### Computed values: electron mean free path at 300 K, elastic constant C11 and shear modulus of crystals of space group Pm-3n

Each row is one of 11 crystals of space group Pm-3n. The electron mean free path at 300 K, elastic constant C11 and shear modulus come from calculations with PBEsol. The program was the unnamed code.

| crystal | electron mean free path at 300 K (nm) | C11 (GPa) | shear modulus (GPa) |
|---|---|---|---|
| Ti3Cu | 2.4 | 237 | 60 |
| AgMo3 | 3.3 | 441 | 67 |
| TiMo3 | 3.3 | 425 | 70 |
| Nb3Sb | 5.9 | 336 | 89 |
| Ta3Pd | 1.7 | 429 | 93 |
| V3Ni | 1.6 | 406 | 104 |
| Nb3Ir | 3.9 | 451 | 108 |
| NiMo3 | 2.0 | 512 | 116 |
| Mo3Ge | 6.5 | 470 | 130 |
| Ta3Ir | 8.9 | 524 | 131 |
| Mo3Si | 7.6 | 502 | 140 |

Crystals with a higher shear modulus tend to have a higher elastic constant C11 as well. The rule is not strict. V3Ni is an exception. Its shear modulus is higher than that of AgMo3 (104 GPa against 67 GPa). Yet its elastic constant C11 is lower: 406 GPa against 441 GPa. Mo3Si has the highest shear modulus in the table, at 140 GPa. Ti3Cu has the lowest shear modulus, at 60 GPa.